## Survey of refractive indices across crystals that contain oxygen

Listed below are the refractive indices of 18 crystals that contain oxygen, as obtained from calculations at the AK13 level with VASP 6.6.1. Prior to these calculations, all structures were relaxed with r2SCAN. Unlike the other columns, the mean atomic mass is not a result of the calculations but is obtained from the formula of each crystal.

```
crystal,long-wavelength refractive index,mean atomic mass (u)
CdSiO3 (R-3),1.89,37.70
SrSnO3 (Imma),1.94,50.87
Ca2CdO3 (P-3m1),1.95,40.09
ZnO (P6_3mc),1.95,40.69
Ba2Ag2O3 (C2/m),1.96,76.91
Ba2CuAgO3 (Cm),1.96,70.58
Ba2Cu2O3 (C2/m),1.97,64.25
CdSnO3 (R-3),1.98,55.82
HfCdO3 (R-3),2.00,67.78
ScSbO4 (Cmmm),2.01,38.45
Y2O3 (P-3m1),2.01,45.16
ZnSnO3 (R3c),2.01,46.42
HfO2 (P4_2/nmc),2.14,70.16
ZrHfO4 (Pmmn),2.20,55.62
ZrHfO4 (P-4m2),2.20,55.62
ScNbO4 (P2/c),2.24,33.64
ZrO2 (P4_2/nmc),2.27,41.07
Pb3O4 (Pbam),2.32,97.94
```

The refractive index ranges from 1.89 for CdSiO3 to 2.32 for Pb3O4. Taken across the table, mean atomic mass and refractive index vary without any evident pattern between them. The mean refractive index is 2.22 for the 3 entries that contain zirconium and 2.02 for all other entries.